**Computed values of minimum optical phonon frequency and lattice parameter b for crystals of space group Cm**

The table lists the minimum optical phonon frequency and lattice parameter b of 6 crystals of space group Cm, calculated with r2SCAN+D3(BJ) in the unnamed plane-wave code.

```
crystal   min. optical phonon at Γ (cm⁻¹)  b (Å)
WMoO4                                 199  2.808
Bi4TeSe5                               39  4.166
In4AsP3                                50  4.193
WMoSe2S2                              120  3.235
Sb4TeSe5                               38  4.068
Al4AsP3                                97  3.893
```

With 199 cm⁻¹, WMoO4 has the highest minimum optical phonon frequency of all, while the minimum optical phonon frequency of Sb4TeSe5, 38 cm⁻¹, is the lowest in the table. In most cases, where the minimum optical phonon frequency is higher, the lattice parameter b is smaller. The tendency does not hold for In4AsP3 and Sb4TeSe5. Although In4AsP3 has a higher minimum optical phonon frequency (50 cm⁻¹, compared with 38 cm⁻¹), its lattice parameter b is larger: 4.193 Å against 4.068 Å.